## Formation energy and density of crystals of space group I4mm

Here are 10 crystals of space group I4mm. Their formation energy and density were calculated with SevenNet-0 in SevenNet 0.13.0. Only the mean atomic mass is not a calculated value. It follows from the formula. Not all of these crystals are known to be makeable, and some exist only as calculations. These results don't settle that.

| crystal | formation energy (eV/atom) | density (g/cm³) | mean atomic mass (u) |
|---|---|---|---|
| HfPtBi | -0.55 | 13.958 | 194.18 |
| Ba2Pd4BiAs3 | -0.71 | 7.534 | 113.41 |
| CuAg2Mo2 | 0.34 | 10.271 | 94.24 |
| BaAg2AsP | -0.53 | 6.652 | 91.79 |
| LaRhSi3 | -0.85 | 5.944 | 65.22 |
| CoNiCu | 0.09 | 8.841 | 60.39 |
| BaLaAlO4 | -3.08 | 6.253 | 52.46 |
| Co2Ni2RuSi10 | -0.43 | 5.052 | 41.14 |
| SrLi2TaNbO7 | -2.74 | 5.476 | 40.61 |
| ScAlInN3 | -0.84 | 5.649 | 38.13 |

HfPtBi has the highest density (13.958 g/cm³), Co2Ni2RuSi10 the lowest (5.052 g/cm³). The mean atomic mass and the density tend to move together: higher mean atomic mass, higher density. One exception is BaAg2AsP. Its mean atomic mass is higher than that of CoNiCu (91.79 u vs 60.39 u), but its density is lower (6.652 g/cm³ vs 8.841 g/cm³). The reason BaAg2AsP comes out less dense than CoNiCu, despite heavier atoms, is its volume per atom of 22.915 Å³ against 11.343 Å³. Since density is mass per atom divided by volume per atom, the extra room outweighs the extra mass.